Young's modulus, formation energy and bulk modulus in a set of crystals that contain oxygen

The table gives calculated Young's modulus, formation energy and bulk modulus for 13 crystals that contain oxygen. The calculations were done in SevenNet 0.13.0 at the SevenNet-0 level. Unlike the other columns, the mean atomic mass is taken from the formula and not from the calculations. It is worth remembering that some of these crystals exist only on paper, and calculations of this kind do not show which ones can be made.

```
crystal             Young's modulus (GPa)  formation energy (eV/atom)  bulk modulus (GPa)  mean atomic mass (u)
Sr2HfTiO6 (P4/m)                      242                      -3.286               161.9                    50
KSrTi2O6 (P4/mmm)                     200                      -2.743               160.5                    32
BaSn2PbO6 (Pmm2)                      182                      -1.821               125.8                    68
Ti2SiGeO8 (I-4m2)                     178                      -2.500               227.5                    27
YSc3In4O12 (R3)                       153                      -2.551               153.2                    44
Sr2HfNbO6 (P2_1/c)                    153                      -3.071               151.4                    54
AlGa2InO6 (Cm)                        152                      -2.073               145.1                    38
ScGaCu2O4 (Imm2)                      114                      -1.867               136.8                    38
SrTi2PbO6 (I4mm)                      102                      -2.764                66.0                    49
Mg3Zn3Cd2O8 (Cm)                       87                      -1.779               111.0                    39
Y2TaAs3O (Immm)                        79                      -1.333                92.6                    86
KMg2Zn2AsO3 (Amm2)                     63                      -1.373                57.6                    38
Na4PtO4 (I4/m)                         27                      -1.193                24.1                    39
```

In general, the bulk modulus and the Young's modulus go up together, although not in every case. This does not hold for YSc3In4O12 and BaSn2PbO6, though: the bulk modulus of YSc3In4O12 is higher (153.2 GPa compared with 125.8 GPa), yet its Young's modulus is lower than that of BaSn2PbO6 (153 GPa compared with 182 GPa). Of all the crystals in the table, Ti2SiGeO8 has the highest bulk modulus (227.5 GPa) and Na4PtO4 the lowest (24.1 GPa).